**Calculated electron affinity, ionisation energy and minimum direct gap of films with (11-20) faces**

This table summarizes electron affinity, ionisation energy and minimum direct gap of 14 films with (11-20) faces, as computed at the HSEsol level with VASP 6.6.1. The structures used here come from relaxations with PBE.

\begin{tabular}{lrrrrr}
\hline
crystal & crystal structure & film & electron affinity (eV) & ionisation energy (eV) & minimum direct gap (eV) \\
\hline
AlB2P3(11-20) & P3m1 & 8.5 Å & 4.6 & 5.641 & 1.5 \\
AlGaPN(11-20) & R3m & 5.3 Å & 4.4 & 5.933 & 1.7 \\
HgCdSe2(11-20) & P3m1 & 4.4 Å & 3.8 & 6.344 & 2.5 \\
YScO3(11-20) & P3m1 & 7.1 Å & 1.4 & 5.570 & 4.5 \\
Y3C2I(11-20) & P-3m1 & 7.5 Å & 2.1 & 3.172 & 1.1 \\
CdHgSeS(11-20) & P3m1 & 6.5 Å & 4.2 & 6.419 & 2.2 \\
InSb(11-20) & wurtzite & 4.7 Å & 3.5 & 5.475 & 2.0 \\
AlInSbP(11-20) & P3m1 & 4.3 Å & 3.5 & 5.887 & 2.5 \\
BN(11-20) & wurtzite & 10.2 Å & 2.2 & 7.642 & 5.7 \\
Si2Ge(11-20) & P3m1 & 3.9 Å, H-capped & 2.7 & 5.554 & 2.8 \\
MgZnO2(11-20) & R3m & 9.8 Å & 3.4 & 6.797 & 3.5 \\
Cd2SeS(11-20) & P3m1 & 4.3 Å & 3.6 & 6.699 & 3.1 \\
GaInAs2(11-20) & R3m & 8.4 Å & 3.9 & 5.385 & 1.5 \\
Ge2SnTeSe2(11-20) & P3m1 & 6.2 Å & 4.2 & 5.222 & 1.3 \\
\hline
\end{tabular}

A higher ionisation energy mostly goes with a larger minimum direct gap, though not in every case. This does not hold for CdHgSeS(11-20) and YScO3(11-20): CdHgSeS(11-20) has the higher ionisation energy (6.419 eV against 5.570 eV), but its minimum direct gap is smaller (2.2 eV against 4.5 eV). Among all entries, BN(11-20) has the highest ionisation energy at 7.642 eV, while Y3C2I(11-20) has the lowest at 3.172 eV. For YScO3(11-20) and InSb(11-20), the ionisation energies almost coincide at 5.570 eV and 5.475 eV, while the minimum direct gaps are 4.5 eV and 2.0 eV.